## Maximum shift of a host atom and defect formation energy of aluminium vacancies in crystals that contain arsenic

Below you'll find the maximum shift of a host atom and defect formation energy of 10 aluminium vacancies in crystals that contain arsenic. Everything was calculated in VASP at the PBE level.

| crystal | crystal structure | defect | max. shift of a host atom (Å) | defect formation energy (eV) |
|---|---|---|---|---|
| Al2GaAsP2 | P3m1 | Al vacancy (next to 4 P), cell of 23 atoms | 0.07 | 4.5 |
| Al6GaAs6P | Imm2 | Al vacancy (site 3 of 6), cell of 27 atoms | 0.12 | 3.8 |
| AlInAsP | Pmm2 | Al vacancy, cell of 31 atoms | 0.25 | 4.3 |
| AlIn3AsP3 | R3m | Al vacancy, cell of 31 atoms | 0.34 | 4.6 |
| Al2In3Sb2As3 | R3m | Al vacancy (next to 3 As and 1 Sb), cell of 29 atoms | 0.40 | 3.0 |
| Al5GaAs2N4 | P3m1 | Al vacancy (site 4 of 5), cell of 35 atoms | 0.42 | 2.0 |
| AlGaSbAs | Pmm2 | Al vacancy, cell of 31 atoms | 0.48 | 2.6 |
| AlGaAsN | P3m1 | Al vacancy, cell of 35 atoms | 0.54 | 0.4 |
| CaAl2InAs | P3m1 | Al vacancy (4-fold site), cell of 29 atoms | 0.58 | −0.2 |
| Al3SbAs2 | P3m1 | Al vacancy (site 3 of 6), cell of 35 atoms | 0.58 | 3.2 |

Of the crystals listed, 4 contain phosphorus. Their maximum shift of a host atom averages 0.20 Å, against 0.50 Å for the remaining ones. Maximum shift of a host atom and defect formation energy mostly pull in opposite directions in this table. It doesn't hold for the Al vacancy in Al3SbAs2 compared with the Al vacancy in Al5GaAs2N4. Its maximum shift of a host atom is larger (0.58 Å against 0.42 Å), yet its defect formation energy, at 3.2 eV, is higher than that of the Al vacancy in Al5GaAs2N4, at 2.0 eV.

The defect energies are for neutral defects, with atoms exchanged with the pure elements.